### Worked example: lattice parameter b, density of states near the Fermi level, lattice parameter a and formation energy of crystals of space group Pmmm that contain ruthenium

The table below lists the lattice parameter b, density of states near the Fermi level, lattice parameter a and formation energy of 10 crystals of space group Pmmm that contain ruthenium, all calculated with PBE in GPAW 26.7.0.

| crystal | b (Å) | DOS within 0.2 eV of the Fermi level (states/eV per atom) | a (Å) | formation energy (eV/atom) |
|---|---|---|---|---|
| MnRu3 | 3.7494 | 1.108 | 2.6753 | 0.0910 |
| NbCoRuMo | 3.9217 | 1.100 | 3.7171 | -0.0301 |
| Ta2Al3Ru3 | 4.3885 | 0.482 | 3.0995 | -0.4262 |
| Ta2Co3Ru3 | 3.7955 | 1.089 | 3.7654 | -0.1999 |
| Ta2Ni3Ru3 | 3.8517 | 0.918 | 3.7404 | -0.2948 |
| NbCoNiRu | 3.7485 | 0.856 | 3.7115 | -0.2164 |
| Hf2TiRuN4 | 4.4550 | 0.488 | 3.1691 | -1.1038 |
| HfRu2W | 3.3971 | 1.052 | 3.0512 | -0.1599 |
| MnPdPtRu | 3.8509 | 1.113 | 3.8382 | -0.0435 |
| TaCoRhRu | 3.8204 | 0.954 | 3.7804 | -0.3216 |

Of all the crystals in the table, MnPdPtRu has the highest density of states near the Fermi level, 1.113 states/eV per atom, and Ta2Al3Ru3 the lowest, 0.482 states/eV per atom. The density of states near the Fermi level and the formation energy tend to rise together: where the density of states near the Fermi level is higher, the formation energy is usually higher too. TaCoRhRu and NbCoNiRu go against this tendency. TaCoRhRu has the higher density of states near the Fermi level (0.954 states/eV per atom against 0.856 states/eV per atom), yet its formation energy is lower: -0.3216 eV/atom against -0.2164 eV/atom. The crystals Ta2Al3Ru3 and Hf2TiRuN4 have nearly the same density of states near the Fermi level, 0.482 states/eV per atom and 0.488 states/eV per atom, yet their formation energy differs clearly: -0.4262 eV/atom against -1.1038 eV/atom.